**Crystals of two elements: formation energy, Young's modulus, volume per atom and density**

For 10 crystals of two elements, the formation energy, Young's modulus, volume per atom and density were calculated with LDA, using SIESTA, and are given in the following table.

```json
[
  {"crystal": "PdTe", "structure": "NiAs type", "formation energy (eV/atom)": -0.3009, "Young's modulus (GPa)": 74.6, "volume per atom (Å³)": 20.9, "density (g/cm³)": 9.3},
  {"crystal": "In2Pd", "structure": "antifluorite", "formation energy (eV/atom)": -0.3909, "Young's modulus (GPa)": 76.7, "volume per atom (Å³)": 20.9, "density (g/cm³)": 8.9},
  {"crystal": "Na3P", "structure": "P6_3/mmc", "formation energy (eV/atom)": -0.4028, "Young's modulus (GPa)": 44.4, "volume per atom (Å³)": 22.0, "density (g/cm³)": 1.9},
  {"crystal": "SnSe", "structure": "Cmcm", "formation energy (eV/atom)": -0.4747, "Young's modulus (GPa)": 54.0, "volume per atom (Å³)": 25.5, "density (g/cm³)": 6.4},
  {"crystal": "Al2Co", "structure": "P4/mmm", "formation energy (eV/atom)": -0.4829, "Young's modulus (GPa)": 212.8, "volume per atom (Å³)": 14.2, "density (g/cm³)": 4.4},
  {"crystal": "SnS2", "structure": "P6_3mc", "formation energy (eV/atom)": -0.5369, "Young's modulus (GPa)": 69.1, "volume per atom (Å³)": 21.8, "density (g/cm³)": 4.6},
  {"crystal": "SnS2", "structure": "Fd-3m", "formation energy (eV/atom)": -0.6192, "Young's modulus (GPa)": 70.8, "volume per atom (Å³)": 22.5, "density (g/cm³)": 4.5},
  {"crystal": "SiS2", "structure": "I-42d", "formation energy (eV/atom)": -0.8741, "Young's modulus (GPa)": 55.6, "volume per atom (Å³)": 20.1, "density (g/cm³)": 2.5},
  {"crystal": "ZnO", "structure": "P4_2/mnm", "formation energy (eV/atom)": -1.7303, "Young's modulus (GPa)": 90.0, "volume per atom (Å³)": 11.9, "density (g/cm³)": 5.7},
  {"crystal": "MgO", "structure": "rock salt", "formation energy (eV/atom)": -3.1459, "Young's modulus (GPa)": 320.6, "volume per atom (Å³)": 9.2, "density (g/cm³)": 3.6}
]
```

The Young's modulus and the volume per atom tend to move in opposite directions across the table. Of SnS2 (Fd-3m) and SiS2, it is SnS2 (Fd-3m) that has the higher Young's modulus (70.8 GPa, against 55.6 GPa for SiS2). Its volume per atom, however, is larger: 22.5 Å³ against 20.1 Å³. The Young's modulus ranges from 44.4 GPa for Na3P to 320.6 GPa for MgO.